Table of band gap, ionisation energy and electron affinity for films with (110) faces

We calculated the band gap, ionisation energy and electron affinity of 7 films with (110) faces. The method was PBE+D3(BJ). The program was VASP. The results are collected in the table below. Before these calculations, the structures were relaxed. The method used for that step was PBE.

| crystal | crystal structure | film | band gap (eV) | ionisation energy (eV) | electron affinity (eV) |
|---|---|---|---|---|---|
| CdS(110) | zinc blende | 16.5 Å | 1.372 | 5.997 | 4.626 |
| InAs(110) | zinc blende | 19.7 Å | 0.269 | 4.823 | 4.554 |
| CdSe(110) | zinc blende | 11.0 Å | 1.204 | 5.686 | 4.482 |
| SiO2(110) | rutile | 6.0 Å | 4.085 | 8.125 | 4.040 |
| CdTe(110) | zinc blende | 11.7 Å | 1.258 | 5.271 | 4.012 |
| AlN(110) | zinc blende | 7.8 Å | 2.246 | 5.463 | 3.217 |
| Li3As(110) | Fm-3m | 10.8 Å | 0.986 | 4.000 | 3.015 |

The band gap and the ionisation energy tend to move together. Where the band gap is larger, the ionisation energy is usually higher too. A few crystals may not follow this. The trend has exceptions, and CdTe(110) and CdSe(110) are one example. CdTe(110) has a larger band gap than CdSe(110) (1.258 eV versus 1.204 eV). Still, the ionisation energy of CdTe(110) is lower (5.271 eV versus 5.686 eV). Which crystal has the largest band gap? The answer is SiO2(110), with 4.085 eV. The smallest band gap is found for InAs(110), with 0.269 eV.